## Density of states near the Fermi level and maximum atomic spin moment for a set of films with (100) faces

For 11 films with (100) faces, density of states near the Fermi level and maximum atomic spin moment were calculated with LDA using FLEUR MaX-R8.1. The results are given below. Structures used here come from an earlier relaxation with PBEsol.

| crystal | crystal structure | film | DOS within 0.2 eV of the Fermi level (states/eV per atom) | max. spin moment of an atom (μB) |
|---|---|---|---|---|
| EuRh2As2(100) | I4/mmm | 4.0 Å | 1.461 | 6.6 |
| FeCo2Ni3(100) | C2/m | 8.0 Å | 1.178 | 2.7 |
| Fe3Co(100) | Pmma | 7.9 Å | 1.013 | 2.6 |
| AlCo2Pt(100) | I4/mmm | 9.1 Å | 1.266 | 1.3 |
| SmRuSi(100) | P4/nmm | 4.2 Å | 5.075 | 5.6 |
| MnAlGe(100) | P4/nmm | 9.6 Å | 0.631 | 2.3 |
| CoNiCu(100) | C2/m | 6.1 Å | 1.545 | 1.7 |
| Co3Pd2Ir(100) | – | 8 Å, Ir at the surface | 1.395 | 1.9 |
| PaPbSb(100) | – | 9 Å, Pb at the surface | 2.086 | 0.0 |
| MnGaNi2(100) | I4/mmm | 7.5 Å | 0.762 | 3.6 |
| FeCo(100) | Cmmm | 8.3 Å | 1.149 | 2.8 |

Within this set, maximum atomic spin moment does not follow density of states near the Fermi level in any clear way. The maximum atomic spin moment ranges from 0.0 μB for PaPbSb(100) to 6.6 μB for EuRh2As2(100).